Calculated density of states near the Fermi level and work function for sheets that contain selenium

Listed below are 8 sheets that contain selenium with their density of states near the Fermi level and work function, all calculated in VASP with rev-vdW-DF2. Before these calculations, the structures had been relaxed with PBE+D3(BJ).

| crystal | form | DOS within 0.2 eV of the Fermi level (states/eV per atom) | work function (eV) |
|---|---|---|---|
| NbSe2 | single layer | 0.89 | 5.717 |
| TaSnSe4 | 2 layers | 0.41 | 5.553 |
| TiSe2 | 5 layers | 0.32 | 5.532 |
| VSe2 | single layer | 0.66 | 5.195 |
| HfTaSe4 | 2 layers | 0.37 | 5.037 |
| ZrMoTe2Se2 | 2 layers | 0.49 | 4.996 |
| TaSe2 | 3 layers | 0.51 | 4.977 |
| ReMoSe4 | 2 layers | 0.43 | 4.422 |

No clear link between the density of states near the Fermi level and the work function appears in these data.